# Calculated ionisation energy, band gap and electron affinity of films that contain oxygen

The table lists the ionisation energy, band gap and electron affinity of 12 films that contain oxygen. All values were calculated with PBE in CP2K 2026.2. The structures come from an earlier relaxation with PBEsol.

```
crystal        crystal structure                     film  ionisation energy (eV)  band gap (eV)  electron affinity (eV)
ScInO3(11-20)                R3c                   10.8 Å                   6.675            2.1                     4.5
Zn2Te3O8(001)               C2/c                   17.3 Å                   5.804            3.3                     2.5
SiO2(0001)                P3_221                    5.5 Å                   8.333            3.7                     4.6
Ta2O5(110)                  Cmmm                    3.7 Å                   6.762            2.9                     3.9
LiNbO3(0001)                 R-3                    9.4 Å                   6.942            4.0                     2.9
TaNO(001)                   C2/m                   19.2 Å                   6.088            1.7                     4.3
ZrTiO4(100)                    –   10 Å, O at the surface                   6.491            2.4                     4.1
Mg2SnO4(010)                Pbam                   14.7 Å                   6.833            2.9                     3.9
MgHf2O5(001)                Cmcm                   10.4 Å                   5.440            3.7                     1.7
Mg5Zn2O7(110)                  –  10 Å, Zn at the surface                   5.815            1.2                     4.6
SnSiO4(100)               Pmn2_1                    5.9 Å                   7.590            1.4                     6.2
TaAlO4(100)                 C2/m                    5.8 Å                   7.675            4.4                     3.2
```

The electron affinity mostly goes down as the band gap goes up. The tendency does not hold for SiO2(0001) and ZrTiO4(100). With 3.7 eV, SiO2(0001) has a larger band gap than ZrTiO4(100) (2.4 eV), while its electron affinity, 4.6 eV, is larger than that of ZrTiO4(100) (4.1 eV). The band gap is largest for TaAlO4(100) (4.4 eV) and smallest for Mg5Zn2O7(110) (1.2 eV).